Point defects in crystals that contain copper: calculated change in volume per atom and distance to the site's neighbours

In the table, calculated values of the change in volume per atom and distance to the site's neighbours are given for 15 point defects in crystals that contain copper. The calculations were performed with the unnamed code at the HSE06 level.

\begin{tabular}{lrrrr}
\hline
crystal & crystal structure & defect & change in volume (\%) & mean distance to neighbours (Å) \\
\hline
SrCuO2 & P4/mmm & 25\% Sb & 6.1 & 2.04 \\
AlCuSe2 & I-42d & 25\% Ag & 3.2 & 2.61 \\
Cu3AsSe4 & I-42m & Bi-doped, cell of 32 atoms & 2.3 & 2.64 \\
Cu & fcc & 6.25\% V & 2.3 & 2.61 \\
Sr2Cu3O5 & Cmmm & S-doped, cell of 40 atoms & 2.0 & 2.11 \\
Al3Cu2 & P-3m1 & In-doped, cell of 30 atoms & 1.9 & 2.61 \\
InCuTe2 & I-42d & Ag-doped, cell of 32 atoms & 1.4 & 2.77 \\
SrCu2O3 & Cmmm & 8.33\% F & 1.4 & 2.12 \\
NiCuPd4Sn2 & Pmmm & Zn-doped, cell of 32 atoms & 1.3 & 2.77 \\
ZnCu2SiSe4 & Pmn2\_1 & 12.5\% Cd & 0.7 & 2.64 \\
Cu3Pd & Cu3Au type & Au-doped, cell of 32 atoms & 0.5 & 2.65 \\
BaScCuSe3 & Cmcm & As-doped, cell of 36 atoms & 0.0 & 2.39 \\
CuSn2Sb3 & Cc & In-doped, cell of 36 atoms & -0.3 & 2.83 \\
GaCuHg2S4 & I-4 & 25\% Ag & -1.5 & 2.53 \\
GaCuSe2 & I-42d & C-doped, cell of 40 atoms & -3.1 & 1.96 \\
\hline
\end{tabular}

No systematic dependence of the distance to the site's neighbours on the change in volume per atom can be discerned from these data.